Crystals that contain germanium: calculated minimum direct gaps

The following table gives calculated values for the minimum direct gaps of 9 crystals that contain germanium. The calculations were carried out in VASP 6.6.1 with PBEsol. The crystal structures used here had previously been relaxed with PBE. Only the mean atomic mass is not a calculated quantity here, as it follows from the formula. A word of caution is in order. Calculations like these do not reveal whether all of these crystals can be made, and some are known only on paper.

```
crystal          minimum direct gap (eV)  mean atomic mass (u)
ZrHfGeO6 (P3m1)                    2.170                  48.7
Si6GeC7 (R3m)                      2.988                  23.2
Si6Ge5Sn (Cm)                      0.171                  54.2
HfSiGeN4 (Cm)                      1.530                  47.9
CdGeN2 (P2_1/c)                    0.704                  53.3
SiGe (Imm2)                        1.038                  50.4
GeO2 (C2/m)                        1.558                  34.9
MgV2GeO8 (Amm2)                    0.736                  27.2
SiGeSnO6 (P2)                      2.704                  35.0
```

- Of the crystals in the table, Si6GeC7 has the largest minimum direct gap, 2.988 eV, and Si6Ge5Sn has the smallest, 0.171 eV.
- In most cases, a crystal whose mean atomic mass is higher has a minimum direct gap that is smaller.
- The tendency does not hold for every pair. Compare ZrHfGeO6 and MgV2GeO8: ZrHfGeO6 has the higher mean atomic mass (48.7 u against 27.2 u), while its minimum direct gap is larger (2.170 eV against 0.736 eV).
- Although GeO2 and SiGeSnO6 have almost equal mean atomic mass, 34.9 u and 35.0 u, their values of minimum direct gap are clearly different, 1.558 eV and 2.704 eV.